**Results for crystals of three elements: calculated volume per atom and formation energy**

Listed below are the volume per atom and formation energy of 12 crystals of three elements, as obtained from calculations at the PBE level with the unnamed code.

| crystal | structure | volume per atom (Å³) | formation energy (eV/atom) |
|---|---|---|---|
| GeSnO4 | P2_1/c | 11.105 | -1.5678 |
| Ta2AsP | Pc | 16.730 | -0.7319 |
| LaGeSn | I-4m2 | 27.809 | -0.5981 |
| CoPdSi2 | P2_1/m | 13.362 | -0.5371 |
| CoNi2B3 | Amm2 | 7.986 | -0.2886 |
| Ga2SbAs | Pmc2_1 | 26.755 | -0.2233 |
| Al2Ga3Sb5 | R3m | 30.065 | -0.1656 |
| LiZnCu2 | P4/mmm | 12.704 | -0.1113 |
| Ni3CuSn2 | P-6m2 | 14.466 | -0.0533 |
| Au9HgSn2 | C2 | 19.346 | -0.0256 |
| Fe2Ni2Mo | C2/m | 12.171 | 0.0588 |
| AlB3Sb4 | P-43m | 21.197 | 0.4058 |

No clear relation between volume per atom and formation energy is apparent in this table. The mean formation energy is 0.0056 eV/atom for the 3 entries that contain antimony and -0.4283 eV/atom for all other entries.